Calculations with PBEsol in the unnamed plane-wave code gave the change in volume per atom, distance to the site's neighbours and substitution energy listed here for 17 mercury-doped crystals.

| crystal | crystal structure | defect | change in volume (%) | mean distance to neighbours (Å) | substitution energy (eV) |
|---|---|---|---|---|---|
| AlGaInP3 | P3m1 | Hg-doped, cell of 24 atoms | 1.19 | 2.512 | 2.03 |
| BeCdGe2P4 | I-4 | Hg-doped, cell of 40 atoms | -0.04 | 2.481 | 0.33 |
| ZnTe | wurtzite | Hg-doped, cell of 36 atoms | 1.21 | 2.782 | 0.60 |
| AuPt | WC type | Hg-doped, cell of 36 atoms | 0.30 | 2.842 | -0.21 |
| TiNbAl12W2 | I4/mmm | Hg-doped, cell of 32 atoms | 0.90 | 2.826 | 0.75 |
| Cu3PSe4 | Pmn2_1 | Hg-doped, cell of 32 atoms | 2.98 | 2.656 | 0.74 |
| Na2Be2O3 | P2_1/c | Hg-doped, cell of 28 atoms | 3.46 | 2.438 | 4.27 |
| SiB3 | Imma | Hg-doped, cell of 64 atoms | 2.86 | 2.225 | 5.61 |
| LaAlO3 | R-3c | Hg-doped, cell of 70 atoms | 2.93 | 2.147 | 10.83 |
| AlAgS2 | P3m1 | Hg-doped, cell of 36 atoms | 1.99 | 2.656 | 3.56 |
| TaAl3 | I4/mmm | Hg-doped, cell of 36 atoms | 1.23 | 2.854 | 1.15 |
| CdSe | rock salt | Hg-doped, cell of 32 atoms | 0.98 | 2.851 | 0.71 |
| NbAlO4 | Pbcn | Hg-doped, cell of 48 atoms | 2.84 | 2.188 | 9.29 |
| Al4As3P | Amm2 | Hg-doped, cell of 64 atoms | 0.54 | 2.566 | 1.93 |
| AlGa2In3P6 | C2 | Hg-doped, cell of 36 atoms | -0.28 | 2.509 | 1.35 |
| CdTe | P3_121 | Hg-doped, cell of 24 atoms | 0.25 | 2.848 | 0.48 |
| ScAl2N3 | P6_3mc | Hg-doped, cell of 36 atoms | 0.72 | 2.199 | 6.71 |

Where the distance to the site's neighbours was larger, the substitution energy was usually lower. This did not hold for Hg-doped TaAl3 and Hg-doped BeCdGe2P4. Hg-doped TaAl3 had a larger distance to the site's neighbours (2.854 Å, against 2.481 Å for Hg-doped BeCdGe2P4), and yet its substitution energy was higher: 1.15 eV against 0.33 eV. The smallest distance to the site's neighbours in the table belonged to Hg-doped LaAlO3 (2.147 Å), the largest to Hg-doped TaAl3 (2.854 Å).

The defects carried no charge. Their energies assumed atoms were exchanged with the pure elements.